## Calculated change in volume per atom, distance to the site's neighbours and density of states near the Fermi level of point defects in crystals that contain thorium

Listed below are the change in volume per atom, distance to the site's neighbours and density of states near the Fermi level of 13 point defects in crystals that contain thorium, as calculated with PBEsol using the unnamed code.

```
crystal,crystal structure,defect,change in volume (%),mean distance to neighbours (Å),DOS within 0.4 eV of the Fermi level (states/eV per atom)
ThCu2,P6/mmm,8.33% Co,-0.2,2.529,0.746
ThOs2Si2,I4/mmm,"Ru-doped, cell of 25 atoms",-0.1,2.389,0.492
ThSc3As4,Pm-3m,"Ta-doped, cell of 32 atoms",-4.0,2.641,0.300
ThAl4C4,I4/m,"Ge-doped, cell of 27 atoms",0.1,1.997,0.076
ThCo2Si2,I4/mmm,"Ga-doped, cell of 25 atoms",0.6,2.417,0.779
ThPd2Si2,I4/mmm,"Ni-doped, cell of 25 atoms",-1.1,2.365,0.502
Th3Na,Cu3Au type,"Y-doped, cell of 32 atoms",0.2,3.497,1.473
ThRh2Si2,I4/mmm,"Ga-doped, cell of 25 atoms",0.7,2.488,0.534
Th5Bi3,P6_3/mcm,16.7% Sn,-0.4,3.403,1.179
Th3In5,Cmcm,"Hg-doped, cell of 32 atoms",-0.2,3.229,0.565
ThSi,Pnma,"Y-doped, cell of 32 atoms",-0.6,3.045,0.758
ThWB4,Cmmm,"Mn-doped, cell of 24 atoms",-1.8,2.388,0.365
ThCoSn,P-62m,"In-doped, cell of 27 atoms",0.0,3.070,0.524
```

The distance to the site's neighbours ranges from 1.997 Å for Ge-doped ThAl4C4 to 3.497 Å for Y-doped Th3Na. In general, a higher density of states near the Fermi level is accompanied by a larger distance to the site's neighbours. One deviation from the trend is found when Ga-doped ThCo2Si2 is compared with In-doped ThCoSn: with a higher density of states near the Fermi level (0.779 states/eV per atom against 0.524 states/eV per atom), Ga-doped ThCo2Si2 nevertheless has a distance to the site's neighbours that is smaller (2.417 Å against 3.070 Å).